The work function and density of states near the Fermi level of films with (110) faces

The work function and density of states near the Fermi level of 6 films with (110) faces were computed with optB88-vdW. CP2K was used for all runs, and the table shows the results. Relaxation of the structures was done earlier, with PBEsol.

```
crystal       crystal structure                    film  work function (eV)  DOS within 0.2 eV of the Fermi level (states/eV per atom)
TiWSi4(110)                F222                   6.1 Å               4.461                                                      0.624
LaPbSe2(110)                  –  8 Å, Pb at the surface               3.712                                                      0.536
MoSiGe(110)                I4mm                  11.5 Å               4.474                                                      0.522
AlInPt2(110)                  –  9 Å, In at the surface               4.212                                                      0.473
AlGaPt2(110)                  –  9 Å, Ga at the surface               4.896                                                      0.442
Cu(110)                       –  9 Å, Cu at the surface               4.659                                                      0.282
```

Crystals with a larger work function mostly have a lower density of states near the Fermi level. TiWSi4(110) and LaPbSe2(110) go against this. TiWSi4(110) has a larger work function (4.461 eV against 3.712 eV), yet its density of states near the Fermi level is higher (0.624 states/eV per atom against 0.536 states/eV per atom). The density of states near the Fermi level ranges from 0.282 states/eV per atom for Cu(110) to 0.624 states/eV per atom for TiWSi4(110).